### Crystals of space group Cc: band gaps

The band gaps given here for 14 crystals of space group Cc were obtained by calculation, using SCAN as implemented in VASP. The geometries were not relaxed with the method used for the values here, but with PBEsol. Please keep in mind that the mean atomic mass follows from the formula alone and did not come out of the calculations.

| crystal | band gap (eV) | mean atomic mass (u) |
|---|---|---|
| Cu2SnS3 | 0.0 | 57 |
| Al2GaSb3 | 1.1 | 81 |
| Al2AsP | 1.8 | 40 |
| HfGe2N4 | 1.8 | 54 |
| Si2PbN4 | 1.2 | 46 |
| Zn3GaBN4 | 0.9 | 37 |
| TaNbSb2 | 0.0 | 129 |
| AlGa3Sb4 | 0.3 | 90 |
| Si2GeN4 | 3.7 | 26 |
| SiGeN2O | 4.3 | 29 |
| Zn3AlGaN4 | 1.1 | 39 |
| HfSi2N4 | 2.2 | 42 |
| Ge2SiN4 | 3.1 | 33 |
| Ge2SnN4 | 1.2 | 46 |

The 5 crystals that contain silicon have a mean band gap of 2.9 eV, and the others one of 0.9 eV. The band gap and the mean atomic mass tend to run in opposite directions here: a larger band gap usually comes with a lower mean atomic mass. Compare HfGe2N4 with Zn3GaBN4. Although HfGe2N4 has the larger band gap (1.8 eV, against 0.9 eV for Zn3GaBN4), its mean atomic mass of 54 u is higher than the 37 u of Zn3GaBN4.